# Crystals that contain silver: formation energy, mean nearest-neighbour distance and density

This entry gives formation energy, mean nearest-neighbour distance and density for 9 crystals that contain silver. The values come from rMS-RPBEl calculations in VASP.

| crystal | structure | formation energy (eV/atom) | mean nearest-neighbour distance (Å) | density (g/cm³) |
|---|---|---|---|---|
| Ag3Pt | Cu3Au type | 0.0343 | 2.857 | 13.054 |
| Ag3Pd | Cu3Au type | -0.0422 | 2.861 | 10.777 |
| CuAg2 | I4/mcm | 0.1143 | 2.575 | 9.791 |
| TiAlAg2 | P4/mmm | -0.1244 | 2.764 | 7.224 |
| Al4Ni3Ag | P4/mmm | -0.5192 | 2.512 | 6.286 |
| In3AgAs2Se2 | P-4m2 | -0.2878 | 2.659 | 5.440 |
| AlAgSe2 | I-42d | -0.5713 | 2.483 | 4.839 |
| AlAgS2 | I-42d | -0.7015 | 2.352 | 3.808 |
| LiAgB2S4 | I-4 | -0.4698 | 2.090 | 3.487 |

There is a tendency here. Crystals with a higher density usually have a higher formation energy. AlAgSe2 goes against this: its density is higher than that of LiAgB2S4 (4.839 g/cm³ against 3.487 g/cm³), yet its formation energy is lower (-0.5713 eV/atom against -0.4698 eV/atom).